Below are 8 crystals of four elements with their density, Young's modulus and band gap, as calculated using SIESTA 5.4.2 with PBEsol.

| crystal | density (g/cm³) | Young's modulus (GPa) | band gap (eV) |
|---|---|---|---|
| NbVCN (P-6m2) | 6.131 | 271.23 | 0.0 |
| BaZr2PbO6 (Pmm2) | 7.074 | 192.82 | 3.3 |
| Ca6SiGeN2 (Fm-3m) | 2.848 | 104.90 | 0.0 |
| SrCaNCl (R3m) | 3.596 | 91.08 | 2.1 |
| Ga4SiGeSe2 (I-4) | 4.680 | 80.76 | 0.6 |
| CaZn2SbAs (P3m1) | 5.376 | 79.77 | 0.0 |
| Ga2CuAgSe4 (I-4) | 5.488 | 51.93 | 0.2 |
| MgCdHgSe3 (P3m1) | 5.649 | 34.51 | 0.4 |

At the top of the Young's modulus range sits NbVCN with 271.23 GPa. At the bottom is MgCdHgSe3 with 34.51 GPa. In this set, knowing the Young's modulus of a crystal says little about its density.

These results say nothing about whether each crystal can be made. Several of the candidates exist only on paper.